### Computed longitudinal speed of sound, Debye temperature and bulk modulus of crystals that contain antimony

Using PET-MAD-S 1.6 within UPET 0.3.1, we calculated the longitudinal speed of sound, Debye temperature and bulk modulus of 9 crystals that contain antimony. The results are collected in the table.

| crystal | structure | longitudinal speed of sound (km/s) | elastic Debye temperature (K) | bulk modulus (GPa) |
|---|---|---|---|---|
| KSbSe2 | P2/c | 2.5 | 131 | 15.65 |
| Ga3In2Sb4P | R3m | 3.9 | 232 | 47.42 |
| Mg3SbAs | P2/c | 4.4 | 258 | 49.29 |
| AlGa2Sb3 | I-4m2 | 4.1 | 251 | 49.56 |
| In2AuSn2Sb | R3m | 3.0 | 147 | 51.53 |
| In5SbP4 | Imm2 | 4.4 | 261 | 59.20 |
| Ga4SbAs2P | R3m | 4.7 | 320 | 62.17 |
| Al2Ga4SbAs3P2 | Cm | 5.2 | 351 | 67.51 |
| BiSbO4 | Cmmm | 5.4 | 373 | 149.74 |

The bulk modulus generally follows the Debye temperature, being higher in crystals whose Debye temperature is higher. This tendency is not without exceptions. Although Mg3SbAs has the higher Debye temperature (258 K against 147 K for In2AuSn2Sb), its bulk modulus of 49.29 GPa is lower than that of In2AuSn2Sb, 51.53 GPa. Among the crystals considered, BiSbO4 has the highest bulk modulus (149.74 GPa), while KSbSe2 has the lowest (15.65 GPa).